Here are 12 crystals of space group R3m that contain platinum, each with its elastic constant C11 and volume per atom as calculated using PET-OMAD-S in UPET.

```json
[
  {"crystal": "BaZnGaPt", "C11 (GPa)": 118, "volume per atom (Å³)": 23.8},
  {"crystal": "Zn3Al2Pt3", "C11 (GPa)": 182, "volume per atom (Å³)": 15.7},
  {"crystal": "Lu2Pt2BiSb", "C11 (GPa)": 165, "volume per atom (Å³)": 23.2},
  {"crystal": "CaZnGaPt", "C11 (GPa)": 148, "volume per atom (Å³)": 20.2},
  {"crystal": "LuScPt2Bi2", "C11 (GPa)": 161, "volume per atom (Å³)": 23.1},
  {"crystal": "AgPtIr3", "C11 (GPa)": 502, "volume per atom (Å³)": 14.7},
  {"crystal": "Zn3Pt3Sn2", "C11 (GPa)": 74, "volume per atom (Å³)": 18.7},
  {"crystal": "Al2Cu4Pt", "C11 (GPa)": 218, "volume per atom (Å³)": 13.1},
  {"crystal": "PtSn3SeS7", "C11 (GPa)": 63, "volume per atom (Å³)": 22.8},
  {"crystal": "AgPtRh3", "C11 (GPa)": 406, "volume per atom (Å³)": 14.4},
  {"crystal": "AgPtRu3", "C11 (GPa)": 443, "volume per atom (Å³)": 14.3},
  {"crystal": "Li2Cd4AuPt", "C11 (GPa)": 126, "volume per atom (Å³)": 17.2}
]
```

The volume per atom spans the range from 13.1 Å³ for Al2Cu4Pt to 23.8 Å³ for BaZnGaPt. As a loose trend, the volume per atom is smaller in those crystals whose elastic constant C11 is higher. The trend is not without exceptions. The elastic constant C11 of Lu2Pt2BiSb is higher than that of Zn3Pt3Sn2, 165 GPa compared with 74 GPa, but the volume per atom of Lu2Pt2BiSb is larger: 23.2 Å³ against 18.7 Å³. AgPtIr3 and Al2Cu4Pt break the pattern too: AgPtIr3 has the higher elastic constant C11 (502 GPa against 218 GPa), yet its volume per atom, at 14.7 Å³, is larger than that of Al2Cu4Pt (13.1 Å³). If the table is split in two, the 3 crystals that contain silver average 14.5 Å³ in volume per atom, while the remaining ones average 19.8 Å³.